Values of work function, density of states near the Fermi level, surface energy and net spin moment per atom for films with (100) faces

Calculations with PBEsol in VASP gave work function, density of states near the Fermi level, surface energy and net spin moment per atom for 11 films with (100) faces. The table collects the results.

```
crystal	crystal structure	film	work function (eV)	DOS within 0.2 eV of the Fermi level (states/eV per atom)	surface energy (J/m²)	net moment per atom (μB)
CoRh(100)	C2/m	8.3 Å	5.180	1.452	2.363	1.23
MgMnGe(100)	P4/nmm	7.7 Å	4.271	0.656	1.516	0.76
VWO4(100)	Cmmm	13.2 Å	4.630	0.405	1.017	0.24
VRh2Sn(100)	I4/mmm	4.0 Å	4.645	0.942	1.900	0.00
LaFeSi(100)	P4/nmm	6.1 Å	2.708	1.030	1.472	0.32
Ni3Pd(100)	Pmmn	4.1 Å	5.165	1.849	1.944	0.60
CoCu2(100)	C2/m	12.2 Å	5.063	1.054	2.202	0.49
CoCu(100)	C2/m	10.1 Å	4.995	0.959	1.985	0.81
Mn2Cu3(100)	C2/m	7.3 Å	4.153	0.822	2.079	1.48
Fe3Co(100)	Pmma	7.9 Å	4.945	0.809	2.768	2.37
CdCoAs(100)	P4/nmm	4.0 Å	4.522	0.944	0.865	0.24
```

In most pairs of crystals, the one with the higher surface energy also has the larger net spin moment per atom. Compare VRh2Sn(100) with LaFeSi(100). The surface energy of VRh2Sn(100) is higher: 1.900 J/m² against 1.472 J/m². The net spin moment per atom of VRh2Sn(100) is smaller: 0.00 μB against 0.32 μB. CoCu2(100) and MgMnGe(100) form another exception. CoCu2(100) has the higher surface energy of the two, at 2.202 J/m² against 1.516 J/m². Its net spin moment per atom, however, is smaller than that of MgMnGe(100), at 0.49 μB against 0.76 μB.